Table of estimated Vickers hardness and refractive index for crystals of three elements

12 crystals of three elements listed. Their estimated Vickers hardness and refractive index were calculated with PBEsol, run in VASP.

```
crystal   structure  estimated Vickers hardness (GPa)  long-wavelength refractive index
Si2SnN4      P2_1/m                              10.0                             2.216
Ga3AlN4       P-43m                              16.4                             2.351
B6PN5            R3                              44.7                             2.380
Ge2SiN4      spinel                              29.6                             2.513
B4PN3            Cm                              38.7                             2.610
Si4GeC5         I-4                              27.1                             2.699
Si5SnC6        P31m                              24.4                             2.771
Al5As3P2      I-4m2                               6.3                             3.006
Al3As2P        Imm2                               6.3                             3.021
Al5As4P         I-4                               6.1                             3.048
Al8As7P        Pmm2                               6.1                             3.071
AlGa3P4       P-43m                               7.7                             3.165
```

Of these crystals, 6 contain aluminium. Their estimated Vickers hardnesses average 8.2 GPa, against 29.1 GPa for the others. As estimated Vickers hardness goes up, refractive index mostly goes down. A few rows do not fit. Not all pairs follow. For B4PN3, estimated Vickers hardness is 38.7 GPa and refractive index is 2.610. For Si2SnN4, estimated Vickers hardness is 10.0 GPa and refractive index is 2.216. So the higher estimated Vickers hardness comes with the higher refractive index here.